The table below lists the formation energy and band gap of 8 crystals of space group P-4m2, as calculated with WC in Quantum ESPRESSO. The column of mean atomic mass is obtained from the formula of each crystal rather than from the calculations.

| crystal | formation energy (eV/atom) | mean atomic mass (u) | band gap (eV) |
|---|---|---|---|
| B2PN | -0.369 | 16.7 | 0.3 |
| B2SbN | 0.569 | 39.3 | 0.0 |
| TiAlSb2 | 0.127 | 79.6 | 0.0 |
| B2AsN | 0.030 | 27.6 | 0.0 |
| NbAlO4 | -2.712 | 30.6 | 2.2 |
| LaNbO4 | -2.883 | 49.3 | 1.4 |
| LuNbO4 | -3.112 | 55.3 | 1.8 |
| TiAlN2 | -1.313 | 25.7 | 0.0 |

Crystals with a larger band gap tend, on the whole, to have a lower formation energy. One departure concerns B2PN and TiAlN2. With a band gap of 0.3 eV, B2PN exceeds TiAlN2 (0.0 eV), while its formation energy, at -0.369 eV/atom, is higher than that of TiAlN2, at -1.313 eV/atom.

As a rule, WC gives band gaps that are smaller than measured.